This table shows the elastic constant C11 and density of states at the Fermi level of 6 elemental crystals. None of the values is measured: all were calculated in the unnamed code with PBEsol.

```
crystal  structure  C11 (GPa)  DOS at the Fermi level (states/eV per atom)
Ta             bcc     289.86                                        1.272
Nb             bcc     269.02                                        1.488
Mn             fcc     430.22                                        1.451
Ni             fcc     320.63                                        1.617
Sn         diamond      62.23                                        0.064
Mo             bcc     492.49                                        0.589
```

Of all the crystals listed, Mo has the highest elastic constant C11, at 492.49 GPa. The lowest elastic constant C11 belongs to Sn, at 62.23 GPa. The elastic constant C11 and the density of states at the Fermi level seem to vary independently of each other in this table.